For 9 films that contain tantalum, the density of states near the Fermi level and work function were calculated with PBEsol using CP2K. The results are tabulated below. Structures used here came from an earlier relaxation with r2SCAN.

| crystal | crystal structure | film | DOS within 0.2 eV of the Fermi level (states/eV per atom) | work function (eV) |
|---|---|---|---|---|
| TaMoO4(100) | Cmmm | 10.4 Å | 0.443 | 4.3 |
| TaNbSe8(100) | P422 | 11.8 Å | 0.443 | 5.3 |
| TaSi2C3(11-20) | P3m1 | 7.0 Å | 0.355 | 4.3 |
| TiTaC2(110) | P4/mmm | 8.8 Å | 0.224 | 4.1 |
| Hf2Ta3(001) | C2/m | 5.8 Å | 1.290 | 3.5 |
| TaW(110) | Cmme | 6.6 Å | 1.162 | 4.2 |
| Ti2TaBi(110) | P4/mmm | 9.8 Å | 0.977 | 4.4 |
| Zr2TaC3(10-10) | P-3m1 | 11.2 Å | 0.391 | 3.8 |
| Ta3WN4(100) | Imm2 | 4.4 Å | 0.815 | 4.3 |

The work function and the density of states near the Fermi level did not follow each other in any clear way here.